For 9 crystals that contain gold we calculated the densities with PBE in GPAW, and the results are gathered in the table below. The mean atomic mass is included for reference and is fixed by the formula, not by any calculation.

```
crystal     structure  mean atomic mass (u)  density (g/cm³)
HfAu4S4         I-42m                   122              8.6
Mg6AuPt         P-6m2                    67              6.0
CdAu3        P6_3/mmc                   176             15.7
La2AgAu4Pb       R-3m                   173             11.9
La2AlAgAu4       R-3m                   150             10.9
CaZrAu2Se4      I-4m2                   105              7.0
CrAuO2           R-3m                    70              9.4
Li2Au3Cl6        C2/m                    74              5.0
InAu           P4/mmm                   156             12.2
```

- CdAu3 shows the highest density in this set, 15.7 g/cm³, and Li2Au3Cl6 the lowest, 5.0 g/cm³.
- Sorting the table by mean atomic mass shows the density mostly rising with it, so crystals with a higher mean atomic mass usually have a higher density.
- The tendency does not hold for CaZrAu2Se4 and CrAuO2. Although the mean atomic mass of CaZrAu2Se4 is higher (105 u against 70 u), its density is lower than that of CrAuO2 (7.0 g/cm³ against 9.4 g/cm³).
- The comparison between CaZrAu2Se4 and CrAuO2 shows that heavier atoms do not guarantee a higher density. In CaZrAu2Se4 the volume per atom is 24.9 Å³ against 12.4 Å³, which is enough to make it the less dense crystal, as density is mean atomic mass over volume per atom.

Because PBE usually gives slightly larger volumes than measured, the densities it yields are usually slightly too low.